A table of formation energy and volume per atom for crystals that contain titanium

For 14 crystals that contain titanium, the formation energy and volume per atom were computed with PBEsol. The program used was GPAW 26.7.0. The table summarises the results. A word of caution is in order. Calculations like these do not reveal whether all of these crystals can be made, and some are known only on paper.

```
crystal       structure  formation energy (eV/atom)  volume per atom (Å³)
La2Ti2O7          Fd-3m                      -3.352                  12.7
Ti4Pb2ClO9F          Cm                      -2.615                  13.5
TiBiO3              R3m                      -2.060                  12.4
CaTiCl5            C2/c                      -1.937                  25.7
HfTiN2           P4/mmm                      -1.858                  10.5
TiMo3N4           P-6m2                      -0.886                   9.7
Ti4Ni4Si3Ge          Pm                      -0.869                  13.0
Ti2TaAlC2      P6_3/mmc                      -0.807                  12.8
HfTi2TaSi4           Pm                      -0.770                  15.2
Ti4Ta2NbMoC8         Pm                      -0.722                  10.4
ZrHfTi2Si8           Cm                      -0.678                  15.1
TiW2MoSi5            Cm                      -0.392                  13.9
TiTaC2             Pmm2                      -0.197                  11.0
TiCo             P4/nmm                      -0.163                  13.0
```

Of the crystals in the table, TiCo has the highest formation energy, -0.163 eV/atom, and La2Ti2O7 has the lowest, -3.352 eV/atom. In this table, volume per atom and formation energy show no clear relation to each other.